## Outward shift of the neighbours, maximum shift of a host atom and defect formation energy of palladium vacancies

Below are outward shift of the neighbours, maximum shift of a host atom and defect formation energy for 9 palladium vacancies. The values come from PBEsol calculations run in VASP.

| crystal | crystal structure | defect | mean outward shift of neighbours (Å) | max. shift of a host atom (Å) | defect formation energy (eV) |
|---|---|---|---|---|---|
| K2PdH4 | I4/mmm | Pd vacancy, cell of 34 atoms | 0.720 | 1.6 | 1.269 |
| PdSeS | P2_1/c | Pd vacancy (site 1 of 2), cell of 23 atoms | 0.086 | 0.3 | 1.634 |
| Cs2PdCl4 | P4/mmm | Pd vacancy, cell of 27 atoms | 0.329 | 0.3 | 3.701 |
| PdS2 | – | Pd vacancy, sheet, cell of 23 atoms | -0.146 | 0.2 | 1.587 |
| LaCu4Pd | R3m | Pd vacancy, cell of 23 atoms | -0.005 | 0.2 | 1.556 |
| NaYPd10 | P6/mmm | Pd vacancy (12-fold site), cell of 35 atoms | -0.042 | 0.2 | 1.083 |
| SrPd2Ge2 | I4/mmm | Pd vacancy, cell of 24 atoms | -0.128 | 0.2 | 1.540 |
| Ga5Pd | I4/mcm | Pd vacancy, cell of 23 atoms | -0.105 | 0.1 | 2.074 |
| ScPd3 | Cu3Au type | Pd vacancy, cell of 31 atoms | -0.033 | 0.0 | 1.955 |

Here the defect formation energy varies without a clear connection to the maximum shift of a host atom. Of all entries, the Pd vacancy in Cs2PdCl4 shows the highest defect formation energy (3.701 eV) and the Pd vacancy in NaYPd10 the lowest (1.083 eV).

Neutral defects only. Exchanged atoms come from or go to the pure elements.